Point defects in crystals that contain boron: substitution energy and density of states near the Fermi level

For 11 point defects in crystals that contain boron, the substitution energy and density of states near the Fermi level were calculated in GPAW at the PBEsol level and are listed in the table.

\begin{tabular}{lrrrr}
\hline
crystal & crystal structure & defect & substitution energy (eV) & DOS within 0.4 eV of the Fermi level (states/eV per atom) \\
\hline
WB4 & Immm & Mo-doped, +1.5\% biaxial strain in the (001) plane, cell of 30 atoms & -0.259 & 0.11 \\
AlBSb2 & P3m1 & Sn-doped, cell of 36 atoms & -0.216 & 0.12 \\
LaB6 & Pm-3m & Ca-doped, cell of 56 atoms & 1.247 & 0.13 \\
YNbB4 & Pmmm & Ta-doped, cell of 24 atoms & 0.062 & 0.14 \\
GaBSb2 & R3m & Se-doped, cell of 28 atoms & 0.795 & 0.16 \\
InBP2 & R3m & Te-doped, cell of 28 atoms & 1.756 & 0.22 \\
CoCuBC & Amm2 & Al-doped, cell of 32 atoms & 0.020 & 0.48 \\
Ti4Al2BC & P-3m1 & O-doped, cell of 32 atoms & -3.768 & 0.57 \\
Mo5SiB2 & I4/mcm & C-doped, cell of 32 atoms & 1.499 & 0.62 \\
Mn2B & I4/mcm & C-doped, cell of 24 atoms & 1.643 & 0.99 \\
Co23B6 & Fm-3m & Fe-doped, cell of 29 atoms & -0.365 & 1.06 \\
\hline
\end{tabular}

Across the table the density of states near the Fermi level ranges from 0.11 states/eV per atom for Mo-doped WB4 to 1.06 states/eV per atom for Fe-doped Co23B6. Knowing the substitution energy of a crystal in this table says little about its density of states near the Fermi level. Only neutral defects are considered. Their energies assume atoms are exchanged with the pure elements.